**Table of band gap, mean nearest-neighbour distance, effective hole mass and formation energy for crystals that contain magnesium**

The table lists the band gap, mean nearest-neighbour distance, effective hole mass and formation energy of 10 crystals that contain magnesium, calculated with SCAN in VASP 6.6.1.

| crystal | band gap (eV) | mean nearest-neighbour distance (Å) | hole mass (mₑ) | formation energy (eV/atom) |
|---|---|---|---|---|
| MgCdGe2As4 (I-4) | 0.6 | 2.49 | 0.12 | −0.23 |
| Mg2BeCd2HgSe6 (Pm) | 1.5 | 2.47 | 0.36 | −0.86 |
| CaMgCo4S8 (F-43m) | 1.4 | 2.32 | 5.06 | −0.86 |
| Mg2PI (P3m1) | 2.5 | 2.64 | 0.45 | −0.97 |
| Mg4Te3Se (P3m1) | 2.6 | 2.70 | 0.56 | −1.09 |
| Mg3SeS2 (P-6m2) | 2.6 | 2.63 | 0.54 | −1.50 |
| MgAs2O6 (P-42_1m) | 0.6 | 1.79 | 2.32 | −1.67 |
| MgZn2CdO4 (Pm) | 1.2 | 1.98 | 0.64 | −1.81 |
| MgZn3O4 (Amm2) | 1.7 | 1.94 | 0.72 | −1.95 |
| Mg4SiGeO8 (F-43m) | 4.7 | 1.81 | 2.09 | −2.88 |

Of all entries, Mg4Te3Se has the largest mean nearest-neighbour distance (2.70 Å). The smallest belongs to MgAs2O6 (1.79 Å). Crystals with a larger effective hole mass mostly have a smaller mean nearest-neighbour distance. Compare Mg4Te3Se and MgCdGe2As4. The effective hole mass is 0.56 mₑ for Mg4Te3Se and 0.12 mₑ for MgCdGe2As4, and the mean nearest-neighbour distance is 2.70 Å for Mg4Te3Se and 2.49 Å for MgCdGe2As4. The crystal with the larger effective hole mass thus has the larger mean nearest-neighbour distance, against the tendency.